# Young's modulus, Poisson's ratio and volume per atom for a set of crystals that contain oxygen

The table below lists the Young's modulus, Poisson's ratio and volume per atom of 12 crystals that contain oxygen, all calculated with PET-OMat-S in UPET 0.3.1.

```
crystal     structure  Young's modulus (GPa)  Poisson's ratio  volume per atom (Å³)
Sc2FeRuO6          R3                  154.2             0.36                 11.31
NiMoPb2O6       Fm-3m                  150.4             0.32                 12.82
VWO5             Pmm2                  183.6             0.31                 13.34
TiSnO4        P-42_1m                  225.1             0.30                 11.67
ScAlBi2O6          R3                  143.8             0.29                 12.71
V2Cu2O7          C2/m                   44.6             0.27                 14.97
GaPb2SbO6      P4/mmm                  200.1             0.27                 13.04
Na3In2CoO6       C2/m                  147.2             0.23                 11.88
Al2CO           P-4m2                  250.0             0.22                 11.31
SiO2             Pbcn                  504.9             0.21                  7.89
GeO2           P3_121                   65.9             0.21                 14.39
HfSiGe2O8          C2                   34.3            -0.10                 17.93
```

Sc2FeRuO6 comes out with the highest Poisson's ratio in the table, 0.36, whilst HfSiGe2O8 has the lowest Poisson's ratio, -0.10. The Poisson's ratio and the volume per atom do not appear to be related in any obvious way here.